The band gap and density given here for 14 crystals that contain zinc were obtained by calculation, using PBE as implemented in ABINIT.

```
crystal            band gap (eV)  density (g/cm³)
ScZnTlC2 (P-4m2)            0.00            6.473
ZnPb2Te3 (P-3m1)            0.00            7.614
ZnO (zinc blende)           0.63            5.508
MgZnO2 (P4/mmm)             1.44            5.099
Mg3ZnSe4 (Cm)               2.00            3.611
ZnHgBiI (P3m1)              0.00            6.645
TiZnIr2 (Heusler)           0.00           14.376
ZnCdO2 (R3m)                0.00            6.023
ZnPb3 (Fm-3m)               0.00            9.910
Mg3ZnO4 (Cm)                2.56            3.435
Zn4TeSe3 (P-43m)            0.95            5.196
ZnPtSn2 (P-3m1)             0.00            9.481
MgZnS2 (P-4m2)              2.54            2.953
ZnIn2Se4 (spinel)           0.00            5.614
```

The density ranges from 2.953 g/cm³ for MgZnS2 to 14.376 g/cm³ for TiZnIr2. In most cases, a crystal whose band gap is larger has a density that is lower, although there are exceptions. Not every pair follows the trend. Mg3ZnO4, whose band gap is larger than that of MgZnS2 (2.56 eV versus 2.54 eV), has a density of 3.435 g/cm³, which is higher than the 2.953 g/cm³ found for MgZnS2. If the table is split into the 4 crystals that contain magnesium and the rest, the mean density is 3.775 g/cm³ for the first group and 7.684 g/cm³ for the second.

As a rule, PBE gives band gaps that lie below the measured ones. It is common for PBE to give slightly larger volumes than measurements do, and correspondingly slightly lower densities.